Crystals of space group P3m1: calculated mean nearest-neighbour distance and density

Below are calculated values of the mean nearest-neighbour distance and density for 9 crystals of space group P3m1, obtained with r2SCAN+D3(BJ) in GPAW 26.7.0. The mean atomic mass is not a result of the calculations but follows directly from the formula.

| crystal | mean nearest-neighbour distance (Å) | density (g/cm³) | mean atomic mass (u) |
|---|---|---|---|
| InB5PN5 | 1.6977 | 3.6 | 22.49 |
| MgSiSb2 | 2.5961 | 4.1 | 73.98 |
| VGe2Sb | 2.5597 | 5.9 | 79.49 |
| Ga3InSe4 | 2.4965 | 5.2 | 79.98 |
| NbW3Se3S5 | 2.4614 | 7.5 | 86.80 |
| Ga2In2TeSe3 | 2.5800 | 5.4 | 91.70 |
| AlGaInSb3 | 2.6878 | 5.2 | 96.13 |
| Hg2TeSe | 2.7136 | 7.8 | 151.94 |
| HgPbTe2 | 2.8889 | 7.2 | 165.75 |

Across the table, the mean nearest-neighbour distance ranges from 1.6977 Å for InB5PN5 to 2.8889 Å for HgPbTe2. The mean nearest-neighbour distance tends to follow the mean atomic mass, being larger for most crystals whose mean atomic mass is higher. A counterexample is NbW3Se3S5, whose mean atomic mass (86.80 u) is higher than that of MgSiSb2 (73.98 u) but whose mean nearest-neighbour distance (2.4614 Å) is smaller than the value for MgSiSb2 (2.5961 Å).